### A table of surface energy and work function for films with (001) faces

The table lists the surface energy and work function of 12 films with (001) faces, calculated with PBEsol in Quantum ESPRESSO 7.5.

```
crystal       crystal structure    film  surface energy (J/m²)  work function (eV)
CoF2(001)                rutile   6.4 Å                    0.7                4.83
Ag(001)                     fcc   8.2 Å                    1.1                4.35
Mg4Ni3(001)                C2/m   5.3 Å                    1.3                4.07
MoO2(001)              P4_2/mnm   5.4 Å                    1.4                4.26
AuO2(001)              I4_1/amd   9.5 Å                    1.5                6.48
MoGe(001)                 P2_13   9.9 Å                    2.0                4.28
NbWSi4(001)            I4_1/amd   8.0 Å                    2.4                4.34
Zr2N(001)                rutile   6.6 Å                    2.4                3.12
Hf2NbN3(001)               Immm   4.7 Å                    3.0                3.78
Mo(001)                     bcc   6.3 Å                    3.6                3.95
W2C(001)                   Pbcn  10.4 Å                    3.8                4.03
Hf3C2N(001)                Immm  14.5 Å                    4.3                3.90
```

- At the top of the surface energy scale stands Hf3C2N(001) with 4.3 J/m², at the bottom CoF2(001) with 0.7 J/m².
- Crystals with a larger work function tend to have a lower surface energy.
- The trend does not hold for W2C(001) relative to Zr2N(001). The work function is larger for W2C(001) (4.03 eV) than for Zr2N(001) (3.12 eV), while the surface energy is higher for W2C(001) (3.8 J/m²) than for Zr2N(001) (2.4 J/m²).
- A mean surface energy of 3.2 J/m² is found for the 3 crystals that contain nitrogen, compared with 2.0 J/m² for all others.
- The work function is 4.07 eV for Mg4Ni3(001) and 4.03 eV for W2C(001), nearly equal, whereas the surface energy is clearly different at 1.3 J/m² and 3.8 J/m² respectively.